Overview of effective hole mass and effective electron mass for crystals that contain indium

This page gives calculated effective hole mass and effective electron mass for 12 crystals that contain indium. The calculations were done in CP2K 2026.2 at the LDA level. The mean atomic mass is not a calculated result. It follows directly from the formula.

```
crystal      structure  mean atomic mass (u)  hole mass (mₑ)  electron mass (mₑ)
Al2GaIn2As5       Imm2                 72.79             0.1                0.04
InP           wurtzite                 72.90             0.1                0.05
GaInP2           P-4m2                 61.62             0.2                0.07
AlInAsP           P3m1                 61.92             0.2                0.09
AlIn2N3          I-4m2                 49.77             0.2                0.10
AlGa2InS6           R3                 47.36             0.6                0.11
Ga4InN5           Imm2                 46.37             0.3                0.13
AlInO3             R3m                 37.96             2.2                0.18
Al2GaInN4           Pm                 36.82             0.6                0.21
Al3InO6            R-3                 29.18             1.9                0.39
Al2InF9         P4/mmm                 28.31             2.8                0.68
ScAl2InAs4        P3m1                 64.18             0.3                0.96
```

The effective electron mass ranges from 0.04 mₑ for Al2GaIn2As5 up to 0.96 mₑ for ScAl2InAs4. On the whole, the effective electron mass and the effective hole mass go up together: a larger effective electron mass tends to come with a larger effective hole mass. ScAl2InAs4 and AlInO3 go the other way. Although the effective electron mass of ScAl2InAs4 (0.96 mₑ) is larger than that of AlInO3 (0.18 mₑ), the effective hole mass of ScAl2InAs4 (0.3 mₑ) is smaller than that of AlInO3 (2.2 mₑ). Whether all of these crystals can be made is not something these calculations show, and a few of them exist only on paper.